## Calculated lattice parameter a and maximum zone-centre phonon frequency without LO shift for crystals of space group I4_1/amd that contain nitrogen

For 10 crystals of space group I4_1/amd that contain nitrogen, I calculated lattice parameter a and maximum zone-centre phonon frequency without LO shift with PET-OMAD-S in UPET 0.3.1, and the table collects them. Unlike the other columns, the mean atomic mass follows from the formula alone.

\begin{tabular}{lrrr}
\hline
crystal & a (Å) & mean atomic mass (u) & max. phonon at Γ, no LO shift (cm⁻¹) \\
\hline
BaLi4N2 & 3.8163 & 27.59 & 677 \\
Ti2N & 4.1043 & 36.58 & 655 \\
TiTaN2 & 4.2967 & 64.21 & 582 \\
NbSiN2 & 4.3074 & 37.25 & 695 \\
HfZnN2 & 4.3558 & 67.97 & 557 \\
MgHfN2 & 4.4071 & 57.70 & 557 \\
HfNbN2 & 4.4413 & 74.85 & 563 \\
ZrHfN2 & 4.5229 & 74.43 & 530 \\
CaHfN2 & 4.6201 & 61.65 & 545 \\
YScN2 & 4.6892 & 40.47 & 491 \\
\hline
\end{tabular}

Crystals with a larger lattice parameter a mostly have a lower maximum zone-centre phonon frequency without LO shift, though not in every case. An exception shows up with NbSiN2, whose lattice parameter a of 4.3074 Å is larger than that of Ti2N (4.1043 Å). Its maximum zone-centre phonon frequency without LO shift, 695 cm⁻¹, is nonetheless higher than the 655 cm⁻¹ of Ti2N.